Values for minimum direct gaps of 15 crystals of space group C2/c come from PBE0@PBE calculations run in GPAW. Relaxation was done separately, with r2SCAN. The mean atomic mass column is taken from the formula, not calculated.

| crystal | mean atomic mass (u) | minimum direct gap (eV) |
|---|---|---|
| Ta2O5 | 63 | 5.9 |
| Al4CdO7 | 28 | 5.6 |
| Nb2O5 | 38 | 5.4 |
| KSbS2 | 56 | 3.0 |
| YTaO4 | 56 | 6.9 |
| ZnSi2SnO6 | 34 | 5.0 |
| Sr3Si2As4 | 69 | 2.2 |
| NaMgAlO3 | 20 | 5.0 |
| Sr3Si2P4 | 49 | 2.5 |
| Al2Si2O7 | 20 | 8.0 |
| YIn2N3 | 60 | 2.6 |
| Al2SiO5 | 20 | 8.7 |
| CaZnSi2O6 | 26 | 7.3 |
| CaMgSi2O6 | 22 | 7.8 |
| SiO2 | 20 | 8.7 |

For the 11 entries that contain oxygen, the minimum direct gap averages 6.8 eV. The remaining ones average 2.6 eV. Crystals with a larger minimum direct gap mostly have a lower mean atomic mass.

An exception: YTaO4 has a larger minimum direct gap than NaMgAlO3 (6.9 eV, 5.0 eV), and still its mean atomic mass is higher (56 u, 20 u). Another exception is Ta2O5 against Sr3Si2P4. The minimum direct gap of Ta2O5 is larger, 5.9 eV against 2.5 eV, but its mean atomic mass of 63 u is higher than the 49 u of Sr3Si2P4.